## Crystals of space group Pm compared by density and mean nearest-neighbour distance

Below are density and mean nearest-neighbour distance for 9 crystals of space group Pm. All numbers come from MACE-MPA-0 calculations run in MACE 0.3.16.

| crystal | density (g/cm³) | mean nearest-neighbour distance (Å) |
|---|---|---|
| MgZnCd2S3O | 4.03 | 2.254 |
| Si5Sn3 | 4.04 | 2.455 |
| CuSbTe2O8 | 4.65 | 1.931 |
| Al5Cu3 | 4.73 | 2.610 |
| SiGe15 | 4.99 | 2.462 |
| YGaIn2N4 | 5.96 | 2.094 |
| In4Ag3Sn | 7.92 | 2.934 |
| Ni3PdGe4 | 8.25 | 2.397 |
| NbW2CN2 | 12.41 | 2.056 |

Of all entries, In4Ag3Sn has the largest mean nearest-neighbour distance (2.934 Å) and CuSbTe2O8 the smallest (1.931 Å). Plotted against each other, density and mean nearest-neighbour distance show no clear pattern for these crystals. With densities of 4.65 g/cm³ and 4.73 g/cm³, CuSbTe2O8 and Al5Cu3 are close, but their mean nearest-neighbour distances of 1.931 Å and 2.610 Å are not.